### Minimum direct gaps computed for crystals of four elements

Table 1 gives calculated values of minimum direct gaps for 8 crystals of four elements. The calculations used PW91 and were run in VASP 6.6.1. All calculations start from structures that had been relaxed with PBEsol. The mean atomic mass is included for reference. It is obtained from the formula rather than computed.

| crystal | structure | mean atomic mass (u) | minimum direct gap (eV) |
|---|---|---|---|
| Cs2LiInCl6 | P4/mmm | 60.0 | 1.31 |
| Sr2NbAlO6 | P4/mmm | 39.1 | 1.10 |
| Ba2NbAlO6 | P4/mmm | 49.1 | 0.73 |
| K2LiInCl6 | P4/mmm | 41.3 | 1.72 |
| Sr2Ca2SiGe | Pmn2_1 | 59.4 | 0.41 |
| MgHg2SeS2 | I-4m2 | 94.8 | 0.29 |
| Li2TaNbO6 | R-3 | 38.4 | 3.02 |
| Ca2NbAlO6 | P4/mmm | 29.6 | 1.70 |

Crystals with a larger minimum direct gap tend to have a lower mean atomic mass. One exception concerns Cs2LiInCl6 and Ba2NbAlO6. Of the two, Cs2LiInCl6 has the larger minimum direct gap, at 1.31 eV compared with 0.73 eV. Its mean atomic mass of 60.0 u is nevertheless higher than the 49.1 u found for Ba2NbAlO6.